# Point defects in crystals that contain indium: change in volume per atom, distance to the site's neighbours and maximum gap near the Fermi level

The table lists the change in volume per atom, distance to the site's neighbours and maximum gap near the Fermi level of 15 point defects in crystals that contain indium, calculated with PBEsol in VASP.

\begin{tabular}{lrrrrr}
\hline
crystal & crystal structure & defect & change in volume (\%) & mean distance to neighbours (Å) & max. gap near the Fermi level (eV) \\
\hline
ScInO3 & R-3 & 8.33\% Cl & 6.878 & 2.7195 & 2.2 \\
GaInN2 & P3m1 & P-doped, cell of 36 atoms & 3.221 & 2.2823 & 0.2 \\
Ga2In2AsP3 & Pm & 25\% Cd & 2.420 & 2.5188 & 0.4 \\
ScAlIn2O6 & R3 & Pb-doped, cell of 40 atoms & 1.721 & 2.3112 & 1.4 \\
InP & wurtzite & Se-doped, cell of 36 atoms & 1.369 & 2.7147 & 0.5 \\
Al3GaIn2Sb6 & Cm & 5.56\% Te & 1.029 & 2.8479 & 0.3 \\
Ga2InN3 & P6\_3mc & Mg-doped, cell of 36 atoms & 0.481 & 2.0909 & 0.7 \\
MgTiIn2N4 & P-6m2 & Cd-doped, cell of 32 atoms & 0.390 & 2.2173 & 0.4 \\
Cs2InAgCl6 & Fm-3m & Mg-doped, cell of 40 atoms & 0.119 & 2.5192 & 0.6 \\
In2CdSe4 & P-42m & Ga-doped, cell of 28 atoms & -0.226 & 2.4469 & 0.8 \\
Al3Ga2InP6 & Pm & Zn-doped, cell of 24 atoms & -0.310 & 2.3634 & 1.3 \\
ScGaInN3 & P3m1 & Al-doped, cell of 24 atoms & -0.867 & 2.1286 & 1.6 \\
ZnIn2S4 & spinel & Cu-doped, cell of 28 atoms & -0.942 & 2.3030 & 1.1 \\
Y2Sc5InN8 & C222 & 10\% Ti & -1.291 & 2.1854 & 0.3 \\
GaInP2 & R3m & Zn-doped, cell of 32 atoms & -1.905 & 2.3392 & 0.8 \\
\hline
\end{tabular}

The change in volume per atom varies without a clear pattern when the crystals are ordered by maximum gap near the Fermi level. The 4 crystals that contain scandium have a mean maximum gap near the Fermi level of 1.4 eV, the others one of 0.6 eV.